**The distance to the site's neighbours, maximum gap near the Fermi level and change in volume per atom of point defects in crystals that contain silicon**

This table collects calculated distance to the site's neighbours, maximum gap near the Fermi level and change in volume per atom for 10 point defects in crystals that contain silicon. The calculations were carried out in VASP 6.6.1 with PBE.

```json
[
  {"crystal": "Si", "crystal structure": "diamond", "defect": "P-doped, cell of 54 atoms", "mean distance to neighbours (Å)": 2.37, "max. gap near the Fermi level (eV)": 0.517, "change in volume (%)": -0.478},
  {"crystal": "SiGe", "crystal structure": "zinc blende", "defect": "Al-doped, cell of 32 atoms", "mean distance to neighbours (Å)": 2.47, "max. gap near the Fermi level (eV)": 0.554, "change in volume (%)": 0.641},
  {"crystal": "Si4SnC5", "crystal structure": "P3m1", "defect": "Al-doped, cell of 40 atoms", "mean distance to neighbours (Å)": 1.98, "max. gap near the Fermi level (eV)": 1.018, "change in volume (%)": -1.980},
  {"crystal": "CdSiO3", "crystal structure": "R32", "defect": "Zn-doped, cell of 40 atoms", "mean distance to neighbours (Å)": 1.92, "max. gap near the Fermi level (eV)": 1.664, "change in volume (%)": -1.050},
  {"crystal": "Si2GeSnO8", "crystal structure": "Cmm2", "defect": "In-doped, cell of 24 atoms", "mean distance to neighbours (Å)": 2.11, "max. gap near the Fermi level (eV)": 1.692, "change in volume (%)": 7.891},
  {"crystal": "Si3Ge3N8", "crystal structure": "Pm", "defect": "C-doped, cell of 28 atoms", "mean distance to neighbours (Å)": 1.84, "max. gap near the Fermi level (eV)": 2.123, "change in volume (%)": 1.151},
  {"crystal": "SiO2", "crystal structure": "rutile", "defect": "12.5% F", "mean distance to neighbours (Å)": 2.03, "max. gap near the Fermi level (eV)": 3.246, "change in volume (%)": 12.950},
  {"crystal": "ZrHfSi2O8", "crystal structure": "I-4m2", "defect": "4.17% N", "mean distance to neighbours (Å)": 1.72, "max. gap near the Fermi level (eV)": 3.254, "change in volume (%)": 0.643},
  {"crystal": "Zr2SiSnO8", "crystal structure": "I-4m2", "defect": "Ga-doped, cell of 48 atoms", "mean distance to neighbours (Å)": 1.85, "max. gap near the Fermi level (eV)": 3.267, "change in volume (%)": 1.372},
  {"crystal": "Si2GeO6", "crystal structure": "C2", "defect": "12.5% Al", "mean distance to neighbours (Å)": 1.75, "max. gap near the Fermi level (eV)": 4.308, "change in volume (%)": 2.076}
]
```

There is a general tendency for the maximum gap near the Fermi level to be smaller where the distance to the site's neighbours is larger. One exception concerns In-doped Si2GeSnO8 and Al-doped Si4SnC5. The distance to the site's neighbours is larger for In-doped Si2GeSnO8 (2.11 Å) than for Al-doped Si4SnC5 (1.98 Å), while the maximum gap near the Fermi level of In-doped Si2GeSnO8, at 1.692 eV, is larger than that of Al-doped Si4SnC5, at 1.018 eV. A further exception is found with SiO2 with 12.5% F and Zn-doped CdSiO3. Here SiO2 with 12.5% F has the larger distance to the site's neighbours (2.03 Å against 1.92 Å), yet its maximum gap near the Fermi level is larger than that of Zn-doped CdSiO3 (3.246 eV against 1.664 eV). Of the crystals in the table, Al-doped SiGe has the largest distance to the site's neighbours (2.47 Å) and ZrHfSi2O8 with 4.17% N has the smallest distance to the site's neighbours (1.72 Å).